**Results for cobalt vacancies: maximum shift of a host atom, outward shift of the neighbours and defect formation energy**

Below are calculated values of the maximum shift of a host atom, outward shift of the neighbours and defect formation energy for 13 cobalt vacancies. The method is MACE-MPA-0, and the program is MACE.

```
crystal    crystal structure                                      defect  max. shift of a host atom (Å)  mean outward shift of neighbours (Å)  defect formation energy (eV)
AlCo               CsCl type                Co vacancy, cell of 31 atoms                            0.0                                 −0.05                          0.05
CoPd3             Cu3Au type                Co vacancy, cell of 31 atoms                            0.0                                  0.00                          0.74
Al2CoNi                 Imm2  Co vacancy (site 1 of 3), cell of 23 atoms                            0.1                                 −0.05                          0.96
Cd3CoS4                 Amm2                Co vacancy, cell of 31 atoms                            0.4                                  0.20                          1.13
Al2CoRu               P4/mmm                Co vacancy, cell of 31 atoms                            0.0                                 −0.02                          1.22
MnCoNi6               P4/mmm                Co vacancy, cell of 31 atoms                            0.0                                 −0.01                          1.27
VAlFeCo                F-43m                Co vacancy, cell of 31 atoms                            0.1                                 −0.08                          1.43
LuYCo4                 F-43m                Co vacancy, cell of 23 atoms                            0.1                                  0.07                          1.70
TaCo2Rh               P4/mmm                Co vacancy, cell of 31 atoms                            0.0                                 −0.01                          1.95
TaCo3             Cu3Au type                Co vacancy, cell of 31 atoms                            0.1                                 −0.01                          2.00
LuMnCoSi2              I-4m2                Co vacancy, cell of 24 atoms                            0.0                                  0.00                          2.26
ZnCo2S4               spinel                Co vacancy, cell of 27 atoms                            0.2                                  0.05                          2.85
Co3NiSi8               Pm-3m                Co vacancy, cell of 23 atoms                            0.0                                 −0.04                          3.00
```

At the top of the range in defect formation energy stands the Co vacancy in Co3NiSi8, with 3.00 eV. At the bottom stands the Co vacancy in AlCo, with 0.05 eV. The data give no clear trend between the defect formation energy and the outward shift of the neighbours. The defect formation energy averages 0.91 eV over the 4 crystals that contain aluminium. Over the rest it averages 1.88 eV. Only neutral defects are considered. Atoms removed or added are exchanged with the pure elements.